# Computed values of surface energy, ionisation energy and minimum direct gap for films that contain magnesium

Below are 16 films that contain magnesium with their surface energy, ionisation energy and minimum direct gap. All values are calculated, with PBE in VASP.

```
crystal           crystal structure    film  surface energy (J/m²)  ionisation energy (eV)  minimum direct gap (eV)
MgF2(001)                    rutile   6.2 Å                   0.88                   8.298                      6.2
MgCO3(110)                     Pnma   7.0 Å                   0.62                   6.452                      3.8
MgTiO3(11-20)                   R-3   7.6 Å                   1.24                   6.811                      2.8
Mg4Te3Se(010)                    Cm   6.8 Å                   0.32                   5.774                      2.6
MgAlGaO4(11-20)                 R3m   6.3 Å                   0.70                   6.128                      2.5
MgPbTeSe(11-20)                 R3m   4.3 Å                   0.16                   5.186                      2.2
MgZn4Se4S(11-20)                R3m   6.1 Å                   0.36                   5.806                      2.1
MgTe(10-10)                  P6_3mc   8.0 Å                   0.33                   5.649                      2.1
MgAlInO4(11-20)                 R3m   8.3 Å                   1.14                   5.699                      1.8
MgGaInO4(11-20)                 R3m   6.8 Å                   1.06                   6.063                      1.7
MgCdTe2(11-20)                  R3m  13.9 Å                   0.26                   5.547                      1.7
MgCd4Se5(11-20)                 R3m   6.5 Å                   0.32                   5.720                      1.6
Mg3P2(111)                    Pn-3m  10.4 Å                   0.39                   4.326                      1.3
MgHg2Te2Se(100)               I-4m2   6.9 Å                   0.19                   5.196                      0.8
MgZrN2(10-10)                  R-3m   3.7 Å                   2.00                   3.757                      0.7
MgZn2CdO4(110)                 Amm2   7.7 Å                   1.05                   5.278                      0.6
```

- Where the ionisation energy is higher, the minimum direct gap tends to be larger too.
- I note MgCd4Se5(11-20) and MgPbTeSe(11-20) as one departure from the rule. The ionisation energy of MgCd4Se5(11-20) (5.720 eV) is higher than that of MgPbTeSe(11-20) (5.186 eV), and still its minimum direct gap, 1.6 eV, is smaller than 2.2 eV.
- Compared with MgTe(10-10), MgGaInO4(11-20) is also out of line. Its ionisation energy is higher (6.063 eV against 5.649 eV), whereas its minimum direct gap is smaller (1.7 eV against 2.1 eV).
- In this table the largest minimum direct gap belongs to MgF2(001), with 6.2 eV, and the smallest minimum direct gap to MgZn2CdO4(110), with 0.6 eV.